**Computed gap between filled and empty levels and defect formation energy for point defects in crystals that contain tellurium**

The gap between filled and empty levels and defect formation energy of 8 point defects in crystals that contain tellurium were computed with PBEsol. GPAW was used for all runs, and the table shows the results.

```
crystal,crystal structure,defect,gap between filled and empty levels (eV),defect formation energy (eV)
CaMgTe2,P3m1,"Ca vacancy, +1.2% biaxial strain in the (0001) plane, cell of 35 atoms",0.579,4.8
BiSbTe2Se,–,"Bi vacancy, sheet, cell of 19 atoms",0.000,2.1
CdTe,I-4m2,"Cd vacancy, +0.75% biaxial strain in the (001) plane, cell of 31 atoms",0.000,1.6
BiSb3Te5Se,–,"Bi-on-Te antisite (site 3 of 5), sheet, cell of 20 atoms",0.000,1.3
MnZnTe2,P-4m2,"Mn-on-Zn antisite, cell of 32 atoms",0.885,1.0
Pb4TeSe3,R-3m,"Se-on-Te antisite, cell of 32 atoms",0.083,-0.3
Zn2TeSe,P-4m2,"Se-on-Te antisite, cell of 32 atoms",0.900,-0.5
Hf4Te4SeS3,–,"Se-on-Te antisite (site 1 of 2), sheet, cell of 36 atoms",0.000,-0.8
```

Here the gap between filled and empty levels and the defect formation energy seem unrelated. Neither tracks the other in a clear way.

The defects are neutral. Their energies are for atoms exchanged with the pure elements.